The calculations covered 6 point defects in crystals that contain arsenic. They were done in VASP with PBEsol. The table records the distance to the site's neighbours, substitution energy and maximum gap near the Fermi level for each.

```
crystal,crystal structure,defect,mean distance to neighbours (Å),substitution energy (eV),max. gap near the Fermi level (eV)
AlInAs2,P-4m2,"Pb-doped, cell of 32 atoms",2.7628,1.35,0.3
GaAlAs2,P3m1,"Ge-doped, cell of 36 atoms",2.5130,1.19,0.4
AlGa3Sb2As2,P-4m2,"Be-doped, cell of 32 atoms",2.4193,0.46,0.4
RuAs2,Pnnm,"Ir-doped, cell of 24 atoms",2.4840,0.13,0.4
Al2SbAs,R3m,"P-doped, cell of 28 atoms",2.3878,-1.03,0.7
Al2InAsP2,Imm2,"Cd-doped, cell of 30 atoms",2.5733,0.84,0.9
```

A higher substitution energy generally went with a larger distance to the site's neighbours. This was a tendency, not a strict rule. Ge-doped GaAlAs2 went against this. Its substitution energy was higher than that of Cd-doped Al2InAsP2 (1.19 eV against 0.84 eV). Yet its distance to the site's neighbours was smaller: 2.5130 Å against 2.5733 Å. The substitution energy ranged from -1.03 eV for P-doped Al2SbAs to 1.35 eV for Pb-doped AlInAs2.

All defects were neutral. Atoms were exchanged with the pure elements to get the energies.